For this report I calculated the lattice parameter a, formation energy and density of 8 crystals of space group P-3m1 that contain tellurium with rev-vdW-DF2, using VASP 6.6.1, and the results are collected in the table. I added the mean atomic mass for comparison. It is taken from the formula and is not an output of the calculations.

| crystal | a (Å) | formation energy (eV/atom) | density (g/cm³) | mean atomic mass (u) |
|---|---|---|---|---|
| In2Ge2Te5 | 4.264 | -0.17 | 6.34 | 112.5 |
| NbWTe4 | 3.598 | -0.24 | 8.36 | 131.2 |
| WTeS | 3.344 | -0.43 | 8.86 | 114.5 |
| GeSb4Te4 | 4.316 | -0.09 | 6.36 | 118.9 |
| Cd2Bi2Te5 | 4.525 | -0.19 | 7.00 | 142.3 |
| TiSnTe4 | 3.969 | -0.37 | 6.35 | 112.8 |
| W2Te3S | 3.438 | -0.22 | 9.25 | 130.4 |
| FeTe2 | 3.710 | -0.09 | 7.54 | 103.7 |

When I compared the density with the lattice parameter a, a higher density was most of the time linked to a smaller lattice parameter a. An example that breaks the pattern is Cd2Bi2Te5 compared with In2Ge2Te5. Its density (7.00 g/cm³) is higher than that of In2Ge2Te5 (6.34 g/cm³), and still its lattice parameter a (4.525 Å) is larger than the 4.264 Å of In2Ge2Te5.

Averaged over the 3 crystals that contain tungsten, the lattice parameter a is 3.460 Å. For the remaining crystals the average is 4.157 Å. Of all the crystals in the table, Cd2Bi2Te5 has the largest lattice parameter a (4.525 Å) and WTeS the smallest (3.344 Å).